### Calculated mean nearest-neighbour distance, surface energy and work function for films that contain iridium

The table lists mean nearest-neighbour distance, surface energy and work function for 12 films that contain iridium. All values were calculated with PBEsol in VASP.

| crystal | crystal structure | film | mean nearest-neighbour distance (Å) | surface energy (J/m²) | work function (eV) |
|---|---|---|---|---|---|
| IrSi(100) | Pnma | 5.5 Å | 2.3574 | 2.84 | 5.3 |
| CoIr2(001) | C2/c | 4.3 Å | 2.5294 | 2.54 | 5.4 |
| IrW(100) | Pmma | 8.9 Å | 2.6311 | 3.02 | 5.1 |
| AgIrGe2(100) | Pmn2_1 | 7.4 Å | 2.4552 | 1.00 | 4.3 |
| VIr(110) | P4/mmm | 11.5 Å | 2.5976 | 3.31 | 4.8 |
| IrWO4(001) | P2_1/c | 5.2 Å | 1.8831 | 0.79 | 6.0 |
| NiPd2IrSi2(11-20) | P3m1 | 7.9 Å | 2.3638 | 1.96 | 4.9 |
| IrO2(001) | rutile | 9.5 Å | 1.9274 | 2.74 | 5.1 |
| PtIrSiGe(100) | Pmn2_1 | 7.2 Å | 2.3689 | 1.92 | 4.9 |
| PdIr(10-11) | R-3m | 7.1 Å | 2.6307 | 2.34 | 5.2 |
| IrRuGe2(010) | Pmn2_1 | 17.6 Å | 2.4774 | 2.42 | 4.8 |
| IrRu(11-20) | WC type | 4.1 Å | 2.4742 | 3.56 | 4.9 |

The work function of IrWO4(001) is the largest here, at 6.0 eV. That of AgIrGe2(100) is the smallest, at 4.3 eV. Here the work function of a crystal does not help to predict its mean nearest-neighbour distance. Of the crystals, 3 contain germanium. Their mean work function is 4.7 eV, against 5.2 eV for the others.